### Results for point defects in crystals that contain oxygen: change in volume per atom and distance to the site's neighbours

This table gives the change in volume per atom and distance to the site's neighbours of 11 point defects in crystals that contain oxygen. All values were calculated with MACE-MPA-0 using MACE.

| crystal | crystal structure | defect | change in volume (%) | mean distance to neighbours (Å) |
|---|---|---|---|---|
| Ba3Hf2SnO9 | P4/mmm | Sr-doped, cell of 30 atoms | -0.77 | 2.9378 |
| CdSnO3 | C2/m | Zn-doped, cell of 30 atoms | -0.76 | 2.0247 |
| Mg3CdO4 | P-4m2 | Al-doped, cell of 32 atoms | -0.36 | 1.8187 |
| CrBO3 | R-3c | Co-doped, cell of 40 atoms | 0.19 | 2.0736 |
| SrRuO3 | I4/mcm | 4.17% N | 0.29 | 1.8215 |
| ZrO2 | P4_2/nmc | Sc-doped, cell of 24 atoms | 0.35 | 2.0997 |
| Mg4TiSiO8 | P3m1 | 4.17% F | 0.45 | 2.0721 |
| CoCuO4 | Cmmm | Zn-doped, cell of 24 atoms | 1.37 | 2.0164 |
| ZnAl2O4 | spinel | In-doped, cell of 28 atoms | 1.56 | 2.0453 |
| MgZn3O4 | Cm | Sn-doped, cell of 32 atoms | 3.00 | 2.2434 |
| FeBO3 | R-3c | 25% Si | 5.22 | 1.5689 |

The change in volume per atom ranges from -0.77 % for Sr-doped Ba3Hf2SnO9 to 5.22 % for FeBO3 with 25% Si. The distances to the site's neighbours show no clear dependence on the changes in volume per atom in this table. A similar change in volume per atom does not imply a similar distance to the site's neighbours, as Sr-doped Ba3Hf2SnO9 and Zn-doped CdSnO3 show: their changes in volume per atom are -0.77 % and -0.76 %, their distances to the site's neighbours 2.9378 Å and 2.0247 Å.